The table contains 7 films that contain lithium together with their mean nearest-neighbour distance and surface energy, which were calculated with SevenNet-0 in SevenNet.

| crystal | crystal structure | film | mean nearest-neighbour distance (Å) | surface energy (J/m²) |
|---|---|---|---|---|
| LiBiI4(110) | Imma | 9.4 Å | 2.9373 | 0.059 |
| LiCoAs(001) | P4/nmm | 12.1 Å | 2.4515 | 0.330 |
| Li2GaAu(110) | F-43m | 10.9 Å | 2.6402 | 0.548 |
| LiLaSb2(100) | P4/nmm | 6.5 Å | 2.8963 | 0.784 |
| LiNbO3(11-20) | R3c | 10.3 Å | 1.9032 | 0.899 |
| LiBiO3(11-20) | R-3c | 10.8 Å | 1.9760 | 0.912 |
| LiC6(10-10) | P6/mmm | 3.7 Å | 1.4571 | 3.600 |

At the top end, the surface energy of LiC6(10-10) was 3.600 J/m². At the bottom end was LiBiI4(110), with a surface energy of 0.059 J/m². Crystals with a higher surface energy tended to have a smaller mean nearest-neighbour distance. LiLaSb2(100) and LiCoAs(001) went against this. With 0.784 J/m², LiLaSb2(100) had a higher surface energy than LiCoAs(001), which had 0.330 J/m². Even so, the mean nearest-neighbour distance of LiLaSb2(100), 2.8963 Å, was larger than that of LiCoAs(001), 2.4515 Å.